# Calculated formation energy, minimum direct gap and effective electron mass for crystals that contain carbon

9 crystals that contain carbon with their formation energy, minimum direct gap and effective electron mass, calculated with r2SCAN+D3(BJ)-ATM in the unnamed code.

| crystal | formation energy (eV/atom) | minimum direct gap (eV) | electron mass (mₑ) |
|---|---|---|---|
| H4C9SN2 (C2/m) | 0.08 | 0.849 | 1.778 |
| Te2H16C11 (P-1) | −0.04 | 0.887 | 2.499 |
| NbBiC2 (P6_3mc) | 0.66 | 1.435 | 0.414 |
| TiSiC2 (R3m) | −0.24 | 1.653 | 0.715 |
| ZnH10C10N2Cl4 (P2_1/c) | −0.36 | 2.457 | 4.400 |
| ZnH10C10N2F4 (P2_1/c) | −0.56 | 3.015 | 2.621 |
| H16C11O2 (P-1) | −0.20 | 3.098 | 1.002 |
| Ge2CO6 (C222) | −1.36 | 4.319 | 0.480 |
| Si2CO6 (C222) | −2.25 | 6.842 | 0.540 |

Mostly, a crystal with a higher formation energy has a smaller minimum direct gap. Against the trend, H16C11O2 has a higher formation energy than ZnH10C10N2Cl4, −0.20 eV/atom against −0.36 eV/atom, while its minimum direct gap of 3.098 eV is larger than the 2.457 eV of ZnH10C10N2Cl4. The 3 crystals that contain oxygen have a mean minimum direct gap of 4.753 eV, the others 1.716 eV. Si2CO6 has the largest minimum direct gap (6.842 eV), and H4C9SN2 has the smallest minimum direct gap (0.849 eV).

These calculations do not show whether all of these crystals can be made. Some exist only on paper.